Below are 7 crystals that contain oxygen with their mean nearest-neighbour distance and band gap, calculated with MS1 using VASP 6.6.1.

| crystal | mean nearest-neighbour distance (Å) | band gap (eV) |
|---|---|---|
| SrBi2O6 (P-31m) | 2.1821 | 1.6 |
| ReO3 (P6_322) | 1.9006 | 0.0 |
| RuO2 (rutile) | 1.9388 | 0.0 |
| LaCuO2 (R-3m) | 1.9706 | 2.8 |
| ReO3 (ReO3 type) | 1.8841 | 0.0 |
| Ba2HfTiO6 (P4/mmm) | 2.1845 | 2.3 |
| AlGa2Ag3O6 (C2/m) | 1.9845 | 1.1 |

As a rule, a larger mean nearest-neighbour distance comes with a larger band gap here, with some exceptions. SrBi2O6 and LaCuO2 go against this. SrBi2O6 has the larger mean nearest-neighbour distance (2.1821 Å against 1.9706 Å), yet its band gap is smaller (1.6 eV against 2.8 eV).